Density of states near the Fermi level, maximum atomic spin moment and degree of spin polarisation near the Fermi level of crystals of four elements

The 12 crystals of four elements in this table are compared by density of states near the Fermi level, maximum atomic spin moment and degree of spin polarisation near the Fermi level. The calculations used PBEsol+U and were run in VASP. The structures were not relaxed with the method used here but were obtained earlier with PBE. The mean atomic mass follows from the formula of each crystal and therefore does not depend on the calculations.

| crystal | structure | DOS within 0.2 eV of the Fermi level (states/eV per atom) | max. spin moment of an atom (μB) | mean atomic mass (u) | degree of spin polarisation (%) |
|---|---|---|---|---|---|
| SrCaRu2O6 | P4/mmm | 0.5 | 1.29 | 43 | 0.49 |
| BaSrRu2O6 | Fm-3m | 0.5 | 1.18 | 52 | 10.03 |
| MnFeAs2O6 | Cm | 0.1 | 4.37 | 36 | 40.12 |
| GdMgHgPt | F-43m | 0.6 | 6.93 | 144 | 0.19 |
| SrRu2PbO6 | Fm-3m | 0.5 | 1.18 | 59 | 14.56 |
| SrCaFe2O6 | P4/mmm | 0.2 | 3.73 | 34 | 28.83 |
| MgCd2CuO4 | P3m1 | 0.2 | 0.66 | 47 | 89.27 |
| Ru2SnPbO6 | P4/mmm | 0.6 | 1.01 | 62 | 2.15 |
| TiRuPb2O6 | Pmm2 | 0.4 | 0.55 | 66 | 21.40 |
| VMnB2O6 | R-3 | 0.3 | 4.47 | 22 | 100.00 |
| SrCaRu2O6 | Fm-3m | 0.5 | 1.17 | 43 | 9.45 |
| MnFeSb2O6 | Cm | 0.2 | 4.33 | 45 | 21.96 |

With some exceptions, the crystals with higher densities of states near the Fermi level are those with lower degrees of spin polarisation near the Fermi level. Compare VMnB2O6 (density of states near the Fermi level 0.3 states/eV per atom, degree of spin polarisation near the Fermi level 100.00 %) with MnFeAs2O6 (density of states near the Fermi level 0.1 states/eV per atom, degree of spin polarisation near the Fermi level 40.12 %). The density of states near the Fermi level is higher for VMnB2O6, but the degree of spin polarisation near the Fermi level is higher, contrary to the tendency.